## Lattice parameter b and lattice parameter a of crystals of space group I2_12_12_1

Below are lattice parameter b and lattice parameter a for 12 crystals of space group I2_12_12_1. The values come from PET-OMat-S+D3(BJ) calculations run in UPET 0.3.1. Mean atomic masses come from the formulas, not from the calculations.

| crystal | b (Å) | a (Å) | mean atomic mass (u) |
|---|---|---|---|
| CdAsP | 7.32 | 4.6074 | 72.8 |
| ZnGeSeC | 5.12 | 4.9434 | 57.2 |
| MgZnSeS | 5.67 | 5.6495 | 50.2 |
| ZnCdSeS | 5.73 | 5.7139 | 72.2 |
| AlAgSeS | 5.92 | 5.7190 | 61.5 |
| GaAgSeS | 5.96 | 5.7384 | 72.2 |
| GaAgTeS | 6.26 | 5.7806 | 84.3 |
| ScAgTeS | 6.32 | 5.8652 | 78.1 |
| InAgSeS | 6.07 | 5.9031 | 83.4 |
| InAgTeS | 6.31 | 6.0020 | 95.6 |
| MgGeSbAs | 6.26 | 6.0831 | 73.4 |
| AlGaBiSb | 6.26 | 6.2531 | 106.9 |

The lattice parameter a ranges from 4.6074 Å for CdAsP to 6.2531 Å for AlGaBiSb. Crystals with a higher mean atomic mass mostly have a larger lattice parameter a as well. CdAsP and AlAgSeS go against this. CdAsP has the higher mean atomic mass (72.8 u against 61.5 u), yet its lattice parameter a is smaller: 4.6074 Å against 5.7190 Å. Also against the tendency: GaAgTeS has a higher mean atomic mass than MgGeSbAs (84.3 u and 73.4 u), while its lattice parameter a is smaller (5.7806 Å and 6.0831 Å). The mean atomic mass of CdAsP (72.8 u) hardly differs from that of MgGeSbAs (73.4 u). Their lattice parameter a, at 4.6074 Å and 6.0831 Å, differs a good deal.